### Density of states near the Fermi level, surface energy and mean nearest-neighbour distance of films with (100) faces

Table of density of states near the Fermi level, surface energy and mean nearest-neighbour distance, calculated with PBEsol in GPAW, covering 11 films with (100) faces.

```
crystal,crystal structure,film,DOS within 0.2 eV of the Fermi level (states/eV per atom),surface energy (J/m²),mean nearest-neighbour distance (Å)
Hf3Si2(100),P4/mbm,3.5 Å,1.25,2.6,2.63
Ta3Ga2(100),P4/mbm,3.4 Å,0.99,2.7,2.69
Ti2SiC(100),Imm2,7.3 Å,0.96,2.3,2.09
Ti3MoN2(100),Imm2,4.1 Å,0.79,2.0,2.03
TiPtSi2(100),Pmn2_1,7.1 Å,0.70,1.9,2.46
HfNiSiGe(100),Pmn2_1,5.8 Å,0.59,1.5,2.46
NbWSi4(100),Cmmm,9.1 Å,0.56,2.4,2.58
CaN2(100),I4/mmm,3.5 Å,0.47,0.6,1.61
SrPd2As2(100),I4/mmm,4.4 Å,0.42,0.8,2.55
Al2CuAu(100),P2_1/m,18.6 Å,0.25,1.3,2.51
Si3C(100),Pmn2_1,5.0 Å,0.18,1.5,1.82
```

Of all entries, Ta3Ga2(100) shows the highest surface energy (2.7 J/m²) and CaN2(100) the lowest (0.6 J/m²). There is a general tendency here for a higher surface energy to go with a higher density of states near the Fermi level. Si3C(100) goes against this: its surface energy is higher than that of CaN2(100) (1.5 J/m² against 0.6 J/m²), yet its density of states near the Fermi level of 0.18 states/eV per atom is lower than the 0.47 states/eV per atom of CaN2(100). NbWSi4(100) and Ti3MoN2(100) also go against the trend. NbWSi4(100) has the higher surface energy (2.4 J/m² against 2.0 J/m²), yet its density of states near the Fermi level is lower (0.56 states/eV per atom against 0.79 states/eV per atom).